Density of states near the Fermi level and distance to the site's neighbours of germanium-doped crystals

The table below lists the density of states near the Fermi level and distance to the site's neighbours of 13 germanium-doped crystals, calculated with r2SCAN in VASP.

| crystal | crystal structure | defect | DOS within 0.4 eV of the Fermi level (states/eV per atom) | mean distance to neighbours (Å) |
|---|---|---|---|---|
| Ga2InBi2Sb | P3m1 | Ge-doped, cell of 24 atoms | 0.134 | 2.811 |
| InBP2 | P3m1 | Ge-doped, cell of 36 atoms | 0.162 | 2.333 |
| Sb | R-3m | Ge-doped, cell of 32 atoms | 0.173 | 3.070 |
| HfSi2 | Cmcm | Ge-doped, cell of 30 atoms | 0.229 | 2.712 |
| MnAl12 | Im-3 | Ge-doped, cell of 26 atoms | 0.280 | 2.775 |
| LaIrSi3 | I4mm | Ge-doped, cell of 25 atoms | 0.287 | 2.638 |
| GaCuS2 | R-3m | Ge-doped, cell of 28 atoms | 0.334 | 2.551 |
| Hf2GaSb3 | P-4m2 | Ge-doped, cell of 24 atoms | 0.339 | 2.874 |
| Mg4PbAs2P2 | P4/mmm | Ge-doped, cell of 36 atoms | 0.422 | 3.191 |
| MgNi2Sb | Heusler | Ge-doped, cell of 32 atoms | 0.438 | 2.511 |
| Ti2GaAs3 | P-6m2 | Ge-doped, cell of 24 atoms | 0.536 | 2.549 |
| Rh2Bi | antifluorite | Ge-doped, cell of 24 atoms | 0.536 | 2.505 |
| Zr3Sn | Pm-3n | Ge-doped, cell of 32 atoms | 1.208 | 3.076 |

The highest density of states near the Fermi level in the set belongs to Ge-doped Zr3Sn (1.208 states/eV per atom), and the lowest belongs to Ge-doped Ga2InBi2Sb (0.134 states/eV per atom). Whatever the density of states near the Fermi level, the distance to the site's neighbours varies without any evident dependence on it in this set.